Below, 12 point defects in crystals that contain oxygen are listed together with their maximum shift of a host atom and outward shift of the neighbours. All values were computed in MACE with MACE-MPA-0+D3(BJ).

```
crystal	crystal structure	defect	max. shift of a host atom (Å)	mean outward shift of neighbours (Å)
SbPO4	P2_1/m	Sb vacancy, cell of 23 atoms	1.136	0.43
LaTa2AlO8	C2	O vacancy (site 2 of 4), cell of 35 atoms	0.955	0.22
LiMnRhO4	Imma	Mn vacancy, cell of 27 atoms	0.283	0.21
MgZnO2	R3m	Mg vacancy, cell of 27 atoms	0.189	0.18
ZnO	Immm	Zn vacancy, −1% biaxial strain in the (110) plane, cell of 31 atoms	0.133	0.13
TiO2	P2_1/c	O vacancy (3-fold site), cell of 23 atoms	0.289	0.13
Mg2ZnO3	P-3m1	Mg vacancy, cell of 23 atoms	0.134	0.11
Al2GaInO6	P-3m1	O vacancy (next to 3 Al), cell of 29 atoms	0.087	-0.03
Al2O3	R-3c	O vacancy, cell of 39 atoms	0.239	-0.07
Si3GeO8	C2/m	O vacancy (site 1 of 3), cell of 35 atoms	0.642	-0.12
SiGeO4	Pc	O vacancy (site 1 of 4), cell of 23 atoms	0.705	-0.27
B2O3	P3_121	O vacancy (site 1 of 2), cell of 44 atoms	0.560	-0.29
```

Maximum shift of a host atom and outward shift of the neighbours do not appear to be related in any clear way here. With 1.136 Å, the Sb vacancy in SbPO4 has the largest maximum shift of a host atom of all entries, whereas the maximum shift of a host atom of the O vacancy in Al2GaInO6, 0.087 Å, is the smallest. For the crystals that contain zinc, 3 in number, the maximum shift of a host atom averages 0.152 Å. The others average 0.544 Å.